## Results for crystals of two elements: Fermi velocity and volume per atom

The table lists the Fermi velocity and volume per atom of 15 crystals of two elements. All values were calculated with PBE in Quantum ESPRESSO 7.5.

```
crystal,structure,mean Fermi velocity (×10⁵ m/s),volume per atom (Å³)
CaSi,zinc blende,1.23,39.2
Ni3Pt,P2/m,2.80,12.4
TiMo,P4/mmm,3.96,16.3
WC,NiAs type,4.05,10.6
Zr3Hf,Cu3Au type,4.35,23.0
Cu3Os,P4/mmm,4.76,12.7
PtRu3,P-6m2,4.88,14.2
Cu3Mo,P-6m2,5.05,13.1
RuMo,P4/mmm,5.88,14.8
TaW3,Fm-3m,7.56,16.5
AlCu,WC type,8.28,13.7
PtBi2,CdI2 type,8.29,27.8
BN,WC type,8.70,5.9
InCu,CsCl type,10.86,17.7
InAu,CsCl type,11.38,21.4
```

CaSi has the largest volume per atom in the table, at 39.2 Å³. BN has the smallest, at 5.9 Å³. The table shows no clear relation between the volume per atom and the Fermi velocity. PBE tends to overestimate volumes a little. This makes the densities slightly low.